For 14 crystals of two elements, the volume per atom and density were calculated in VASP 6.6.1 with LDA. The results are tabulated here.

| crystal | structure | volume per atom (Å³) | density (g/cm³) |
|---|---|---|---|
| Ge3Pb | P3m1 | 26.2 | 6.72 |
| AlNi | R-3m | 11.9 | 5.99 |
| Nb3Al | Pm-3n | 16.9 | 7.52 |
| TaW2 | I4/mmm | 15.9 | 19.05 |
| NiSe | P4_2/mmc | 17.7 | 6.46 |
| La3Al | Cu3Au type | 28.2 | 6.53 |
| HfSe2 | P4_2/nmc | 22.4 | 8.31 |
| NiIr2 | CdI2 type | 12.9 | 19.08 |
| SiGe | I-4m2 | 16.4 | 5.10 |
| GaN | NiAs type | 9.4 | 7.40 |
| TmCd | CsCl type | 24.1 | 9.71 |
| PtRu3 | Cu3Au type | 13.5 | 15.30 |
| MgSe | P6_3mc | 25.4 | 3.37 |
| CO2 | P6_422 | 7.9 | 3.08 |

Range of the density: from 3.08 g/cm³ for CO2 to 19.08 g/cm³ for NiIr2. No clear relation between the volume per atom and the density is seen in this table. Relation used: density = mean atomic mass / volume per atom. For u and Å³, the factor 1.6605 converts the result to g/cm³.